The table below lists the volume per atom, lattice parameter c, formation energy and minimum direct gap of 7 crystals of space group P-42m, all calculated with WC in GPAW.

| crystal | volume per atom (Å³) | c (Å) | formation energy (eV/atom) | minimum direct gap (eV) |
|---|---|---|---|---|
| GaInB2N4 | 9.23 | 4.460 | -0.28 | 1.8 |
| Al2GaInN4 | 11.96 | 4.567 | -0.80 | 1.8 |
| YAlGa2N4 | 12.83 | 4.619 | -0.86 | 2.1 |
| Sc2GaInN4 | 13.86 | 4.756 | -0.93 | 1.9 |
| Y2GaInN4 | 15.59 | 4.911 | -0.80 | 0.4 |
| AlGaB2P4 | 15.72 | 5.206 | -0.23 | 0.6 |
| AlGaB2As4 | 18.01 | 5.412 | 0.00 | 0.6 |

Crystals with a larger minimum direct gap mostly had a lower formation energy. GaInB2N4 and Y2GaInN4 were one exception. Although GaInB2N4 had the larger minimum direct gap (1.8 eV, against 0.4 eV for Y2GaInN4), its formation energy of -0.28 eV/atom was higher than the -0.80 eV/atom of Y2GaInN4. Of the crystals in the table, YAlGa2N4 had the largest minimum direct gap (2.1 eV) and Y2GaInN4 the smallest minimum direct gap (0.4 eV).